Using Quantum ESPRESSO with HSE06, we calculated the band gaps of 13 crystals that contain oxygen. Here are the numbers. Before these calculations, all structures were relaxed with PBE. Unlike the other columns, the mean atomic mass is simply worked out from the formula.

```
crystal,mean atomic mass (u),band gap (eV)
BaO (rock salt),76.7,3.346
La2O3 (P-3m1),65.2,5.301
KTaSO2 (P4/mmm),56.8,1.286
HfTiO4 (Cmmm),48.4,3.619
BaTiO3 (R3m),46.6,4.101
Y2O3 (P-3m1),45.2,5.671
CsLuS2O8 (C2/m),41.7,7.297
LaYAl2O6 (R32),37.8,6.190
SrTiO3 (Amm2),36.7,3.498
YScO3 (cubic perovskite),36.4,3.674
ScNbO4 (P-4m2),33.6,3.292
TiSiO4 (P2),23.3,5.290
MgO (P6_3/mmc),20.2,4.829
```

Looking at the band gap, CsLuS2O8 comes out on top with 7.297 eV, and KTaSO2 comes last with 1.286 eV. In this table there is no clear relation between the mean atomic mass and the band gap.